## Crystals of three elements compared by maximum atomic spin moment and density of states near the Fermi level

Below are the maximum atomic spin moment and density of states near the Fermi level of 10 crystals of three elements. Each value was computed with r2SCAN in GPAW 26.7.0. The structures used here come from an earlier relaxation with PBEsol.

```
crystal           structure  max. spin moment of an atom (μB)  DOS within 0.2 eV of the Fermi level (states/eV per atom)
MnFe2Co3               Pmmm                             2.972                                                      0.904
CuMoF6                  R-3                             1.349                                                      0.706
FeCoAu                 Pmm2                             3.079                                                      0.666
GaCo3Ge2             P6/mmm                             0.351                                                      0.659
Co2Cu3Ag                 Pm                             1.956                                                      0.553
MnNi2Si             Heusler                             3.529                                                      0.518
Mn3Cu5Ag2            P4/mmm                             3.684                                                      0.402
GaFe3Co4             P4/mmm                             3.039                                                      0.180
SrFeO3     cubic perovskite                             3.281                                                      0.171
CaMnBi2              P4/nmm                             3.939                                                      0.152
```

In most of the table, where the maximum atomic spin moment is larger, the density of states near the Fermi level is lower. Compare MnFe2Co3 (maximum atomic spin moment 2.972 μB, density of states near the Fermi level 0.904 states/eV per atom) with GaCo3Ge2 (maximum atomic spin moment 0.351 μB, density of states near the Fermi level 0.659 states/eV per atom). The maximum atomic spin moment is larger for MnFe2Co3, but the density of states near the Fermi level is higher, contrary to the tendency. With maximum atomic spin moments of 3.079 μB and 3.039 μB, FeCoAu and GaFe3Co4 are almost equal in maximum atomic spin moment. Their densities of states near the Fermi level, 0.666 states/eV per atom and 0.180 states/eV per atom, are not. Of the crystals listed, MnFe2Co3 has the highest density of states near the Fermi level, 0.904 states/eV per atom, and CaMnBi2 has the lowest, 0.152 states/eV per atom.